The table lists the change in volume per atom and distance to the site's neighbours of 17 point defects in crystals that contain silicon. We calculate all values with r2SCAN in the unnamed code.

| crystal | crystal structure | defect | change in volume (%) | mean distance to neighbours (Å) |
|---|---|---|---|---|
| ZrCo2Si2 | I4/mmm | V-doped, cell of 25 atoms | -1.0 | 2.940 |
| TiTaSi4 | F222 | Sc-doped, cell of 36 atoms | 1.1 | 2.871 |
| PtSi | Pnma | 6.25% Pb | 3.0 | 2.815 |
| TiSi2 | Fddd | 25% Mg | 3.8 | 2.789 |
| TaSiAs | P4/nmm | 25% Zr | 2.8 | 2.741 |
| MoSi2 | P6_222 | In-doped, cell of 27 atoms | 2.6 | 2.707 |
| CuAgHgSiSe4 | I-4 | Ga-doped, cell of 32 atoms | -0.5 | 2.628 |
| Ni7PdSi4Ge4 | Pm | 12.5% In | 1.5 | 2.621 |
| NiIr2RuSi8 | Cmmm | Ga-doped, cell of 24 atoms | 1.5 | 2.588 |
| Si2Ge13Sn | P3m1 | 2.56% In | 0.9 | 2.581 |
| Si9Ge5 | R3m | Sn-doped, cell of 42 atoms | 1.2 | 2.550 |
| NiSi | P2_13 | 6.25% Al | 2.5 | 2.527 |
| Pd2Si | P-62m | Au-doped, cell of 27 atoms | 0.8 | 2.517 |
| HfSiC2 | P3m1 | P-doped, cell of 36 atoms | 3.0 | 2.418 |
| Si6GeC5 | Cm | 5.56% Ga | 0.3 | 1.967 |
| SiO2 | C2/c | H-doped, cell of 24 atoms | 2.4 | 1.716 |
| Si3C | Imm2 | 8.33% B | -5.8 | 1.703 |

The distance to the site's neighbours does not follow the change in volume per atom in any clear way here. Taking the 3 crystals that contain carbon as one group, we obtain a mean distance to the site's neighbours of 2.029 Å. The other crystals give 2.614 Å.